**Results for crystals of space group P4/mmm that contain sulfur: volumes per atom**

We calculated volumes per atom for 10 crystals of space group P4/mmm that contain sulfur. The runs used MACE-MPA-0+D3(BJ) in MACE 0.3.16. Results are in the table. Unlike the other columns, mean atomic mass is not a calculated value. It is set by the formula.

```
crystal     volume per atom (Å³)  mean atomic mass (u)
Na4SeS                    23.931                 33.83
Mg2SeS                    18.481                 39.91
BaTiSO2                   15.993                 49.85
NaTaSO2                   15.470                 53.60
TiPbSO2                   15.209                 63.83
CaSn3SeS3                 24.643                 71.42
Sr2SeS                    28.527                 71.57
CaSn3Se2S2                25.293                 77.28
KBiS2                     24.730                 78.05
Ba2SeS                    34.412                 96.42
```

The volume per atom ranges from 15.209 Å³ for TiPbSO2 to 34.412 Å³ for Ba2SeS. In most cases, a larger volume per atom goes with a higher mean atomic mass. Na4SeS and TiPbSO2 do not fit. With 23.931 Å³ against 15.209 Å³, Na4SeS has the larger volume per atom. Its mean atomic mass, 33.83 u, is nonetheless lower than that of TiPbSO2, 63.83 u. Compare also Mg2SeS with NaTaSO2. The volume per atom is larger for Mg2SeS (18.481 Å³) than for NaTaSO2 (15.470 Å³). The mean atomic mass does not follow. It is lower for Mg2SeS (39.91 u) than for NaTaSO2 (53.60 u). For crystals that contain oxygen (3 of them), the average volume per atom is 15.557 Å³. For the others it is 25.717 Å³.